# Band gaps for a set of crystals that contain antimony

This table gathers calculated values of band gaps for 10 crystals that contain antimony. The calculations used MS2 and were run in GPAW. Structural relaxation was done separately, with PBEsol. Unlike the other columns, the mean atomic mass follows from the composition.

```
crystal	mean atomic mass (u)	band gap (eV)
InSb (zinc blende)	118.3	0.0
Ba2AlSbO6 (Fm-3m)	51.9	2.0
GaInSb2 (P-4m2)	107.0	0.0
GaIn2Sb3 (P3m1)	110.8	0.0
Ga6Sb5As (P3m1)	91.8	0.0
Co2SbAsS2 (P2_1)	63.1	1.0
K3Sb (Fm-3m)	59.8	1.4
Al3SbP2 (P3m1)	44.1	0.5
Al4SbAs2P (Pm)	51.3	1.3
CdAgSb (half-Heusler)	114.0	0.0
```

The band gap and the mean atomic mass broadly move in opposite directions: where the band gap is larger, the mean atomic mass is mostly lower. The trend does not hold for K3Sb and Al3SbP2. Although K3Sb has the larger band gap (1.4 eV versus 0.5 eV), its mean atomic mass of 59.8 u is higher than the 44.1 u of Al3SbP2. The mean band gap comes to 1.3 eV across the 3 crystals that contain aluminium, and to 0.3 eV across the others.